Electronic permittivity, static permittivity, volume per atom and birefringence across crystals that contain fluorine

The table below lists 6 crystals that contain fluorine with their electronic permittivity, static permittivity, volume per atom and birefringence, all of them calculated with PBEsol in the unnamed code.

| crystal | electronic relative permittivity | static relative permittivity | volume per atom (Å³) | birefringence, extraordinary less ordinary index |
|---|---|---|---|---|
| Li2HfF6 (P-31m) | 2.3 | 9.3 | 11.0 | 0.01 |
| Li2SiF6 (P321) | 2.0 | 6.9 | 9.9 | -0.01 |
| MgF2 (rutile) | 2.0 | 5.4 | 11.0 | 0.01 |
| Li2GeF6 (P321) | 2.1 | 7.2 | 10.5 | -0.02 |
| Li2SnF6 (P321) | 2.2 | 7.6 | 11.5 | -0.02 |
| Li2PbF6 (P321) | 2.5 | 8.5 | 12.1 | -0.05 |

Looking across the table, a higher electronic permittivity tends to come with a larger volume per atom. An exception is Li2GeF6: its electronic permittivity is higher than that of MgF2 (2.1 against 2.0), yet its volume per atom is smaller (10.5 Å³ against 11.0 Å³).